For 8 crystals of space group Pm, the band gaps were calculated with VASP at the SCAN level and are given in the table. The calculations used crystal structures relaxed with PBE. The column of mean atomic mass is derived from the formula of each crystal rather than calculated.

```
crystal        band gap (eV)  mean atomic mass (u)
ZrHfTi2Se8               0.6                    83
TiNiMo2Ge8               0.0                    73
Ta3NbP4                  0.0                    95
ZrHfTi2S8                0.9                    52
ZrHfTi2O8                3.3                    41
Sc2TaNbRu4Si4            0.0                    73
NiPt7Si4Ge4              0.0                   114
KNaTe2H2                 2.7                    53
```

In the series ZrHfTi2O8 3.3 eV, ZrHfTi2S8 0.9 eV, ZrHfTi2Se8 0.6 eV, one element is replaced by the next one down its group, and the band gap decreases at every step. Crystals with a higher mean atomic mass mostly have a smaller band gap. This does not hold for ZrHfTi2Se8 and TiNiMo2Ge8: ZrHfTi2Se8 has the higher mean atomic mass of the two, 83 u compared with 73 u, while its band gap of 0.6 eV is larger than the 0.0 eV of TiNiMo2Ge8.